## Table of formation energy and band gap for crystals that contain magnesium

Each of the 18 crystals that contain magnesium in the table was calculated with PBEsol in Quantum ESPRESSO, and the columns give the resulting formation energy and band gap.

```
crystal,formation energy (eV/atom),band gap (eV)
Y3Mg2Tl (P-3m1),-0.2506,0.00
CaMgSi (Pnma),-0.4658,0.00
La2MgPb (P6_3/mmc),-0.2218,0.00
CaMg9Co2 (P6/mmm),0.1119,0.00
MgHg4Se5 (I-4m2),-0.3892,0.00
YMgTl (P-62m),-0.4190,0.00
Mg5Ag (R32),-0.0636,0.00
Mg2In2HgSi (Pm),-0.0301,0.00
MgPbSe2 (P3m1),-0.7136,0.92
Ca2Mg2As2IBr (Pmm2),-0.9786,0.99
Mg3PbTe2Se2 (Cm),-0.7992,1.60
MgSnO3 (I4/mcm),-1.8307,1.61
Mg4Te2SeS (Cm),-1.0436,1.80
Mg4ZnCdO6 (C2/m),-2.2206,2.18
CaMgS2 (Fd-3m),-1.8400,2.54
Mg2SeS (R3m),-1.3063,2.60
MgS (P6_3mc),-1.4235,3.32
NaMgF3 (Cmcm),-3.2087,6.73
```

Most crystals with a higher formation energy show a smaller band gap, although the pattern is not strict. Compare MgS and Mg4ZnCdO6: the formation energy is -1.4235 eV/atom for MgS and -2.2206 eV/atom for Mg4ZnCdO6, yet the band gap of MgS, 3.32 eV, is larger than that of Mg4ZnCdO6, 2.18 eV. Averaged over the 4 crystals that contain sulfur, the band gap is 2.56 eV, compared with 1.00 eV for the rest.